# Table of volume per atom and formation energy for crystals that contain nitrogen

For each of 19 crystals that contain nitrogen the table gives volume per atom and formation energy from r2SCAN+D3(BJ) calculations run in VASP 6.6.1. These results say nothing about whether every crystal listed can be made. Some have only been proposed on paper.

\begin{tabular}{lrrr}
\hline
crystal & structure & volume per atom (Å³) & formation energy (eV/atom) \\
\hline
Al2As3P4N3 & P3m1 & 27.14 & 0.20 \\
Ca2N & R-3m & 23.56 & -0.95 \\
RbN3 & P4/mmm & 19.04 & -0.25 \\
Ga2InAsN2 & P3m1 & 16.18 & -0.19 \\
GdN & rock salt & 15.19 & -1.91 \\
Al3B3SbN5 & Cm & 14.59 & -0.63 \\
CdSiN2 & P-6m2 & 14.21 & 0.98 \\
SiSnN2 & P-6m2 & 14.13 & 0.52 \\
ZnSnN2 & Pna2\_1 & 13.37 & -0.17 \\
AlB4As2N3 & Cm & 13.33 & -0.39 \\
Al4B4SbN7 & Pmm2 & 12.99 & -0.48 \\
H3Se2C4NO & P-1 & 12.95 & -0.10 \\
AlGaB10As2N10 & P1 & 12.32 & -0.99 \\
GaB5P2N4 & Amm2 & 12.13 & -0.06 \\
MoN & C2/m & 11.50 & -0.32 \\
B6SbN5 & Amm2 & 10.60 & -0.36 \\
NaLiSi4N6 & Cm & 10.05 & -1.37 \\
Al2B2PN3 & Fmm2 & 9.74 & -0.70 \\
B2PN & Cm & 9.59 & -0.45 \\
\hline
\end{tabular}

The volume per atom is largest for Al2As3P4N3 (27.14 Å³) and smallest for B2PN (9.59 Å³). No pattern connecting volume per atom and formation energy emerges from this table. If the table is split, the 8 crystals that contain boron come to a mean volume per atom of 11.91 Å³, the rest to 16.12 Å³.